Calculated density and density of states near the Fermi level for crystals of space group I4_1/amd

In the following table, 6 crystals of space group I4_1/amd are compared by their density and density of states near the Fermi level. These values come from calculations with LAK in VASP 6.6.1.

```
crystal  density (g/cm³)  DOS within 0.2 eV of the Fermi level (states/eV per atom)
TaB2               12.07                                                       0.29
MoB2                7.36                                                       0.42
NbB2                6.76                                                       0.32
Sn                  6.57                                                       0.47
SbO2                5.47                                                       0.20
Si                  3.12                                                       0.32
```

The density of states near the Fermi level ranges from 0.20 states/eV per atom for SbO2 up to 0.47 states/eV per atom for Sn. For this set of crystals, the density of states near the Fermi level does not follow the density in any obvious way.